Listed below are 10 crystals that contain phosphorus together with their shear modulus and Poisson's ratio, as calculated with PET-OMat-S in UPET.

| crystal | structure | shear modulus (GPa) | Poisson's ratio |
|---|---|---|---|
| Mg2SiGeP4 | I-4 | 32.6 | 0.2896 |
| Al4PN3 | Amm2 | 77.4 | 0.2671 |
| Al3GaIn4As4P4 | P1 | 34.6 | 0.2656 |
| TaP | I4_1md | 116.7 | 0.2617 |
| LiBePS4 | I-4 | 20.7 | 0.2612 |
| Al3AsP2 | P3m1 | 44.2 | 0.2576 |
| Al5Sb4P | Imm2 | 30.8 | 0.2573 |
| Al4Ga2Sb3AsP2 | Pm | 33.2 | 0.2564 |
| AlGa3InAs4P | Cm | 35.9 | 0.2522 |
| GaBP2 | I2_12_12_1 | 79.2 | 0.2051 |

In this set, no crystal exceeds TaP in shear modulus (116.7 GPa), and none falls below LiBePS4 (20.7 GPa). In this table, the Poisson's ratio and the shear modulus show no clear relation to each other.